Below you will find 11 films with (001) faces with their density of states near the Fermi level and maximum atomic spin moment, all of them computed with PBE in GPAW.

| crystal | crystal structure | film | DOS within 0.2 eV of the Fermi level (states/eV per atom) | max. spin moment of an atom (μB) |
|---|---|---|---|---|
| MnCu5(001) | P2/m | 6.3 Å | 0.474 | 3.4 |
| Fe2MoB4(001) | Immm | 18.9 Å | 0.505 | 1.7 |
| MnS2(001) | Pa-3 | 8.3 Å | 0.531 | 2.9 |
| Cr3S4(001) | C2/m | 5.4 Å | 0.714 | 2.4 |
| MnB(001) | Pnma | 6.2 Å | 0.720 | 2.4 |
| Mn2Cd3(001) | – | 11 Å, Mn at the surface | 0.799 | 3.9 |
| Ti4PtSi3(001) | – | 10 Å, Pt at the surface | 0.903 | 0.3 |
| MnFe2Co2(001) | C2/m | 9.1 Å | 1.030 | 2.8 |
| Fe2CuAuSb2(001) | – | 8 Å, Sb at the surface | 1.046 | 2.7 |
| Fe(001) | bcc | 8.5 Å | 1.101 | 2.9 |
| Co2Pd3(001) | – | 10 Å, Co at the surface | 1.186 | 2.1 |

The smallest maximum atomic spin moment belongs to Ti4PtSi3(001), at 0.3 μB. The largest belongs to Mn2Cd3(001), at 3.9 μB. I don't see a clear connection between the maximum atomic spin moment and the density of states near the Fermi level in these results. The 5 crystals that contain manganese have a mean maximum atomic spin moment of 3.1 μB, the others one of 2.0 μB.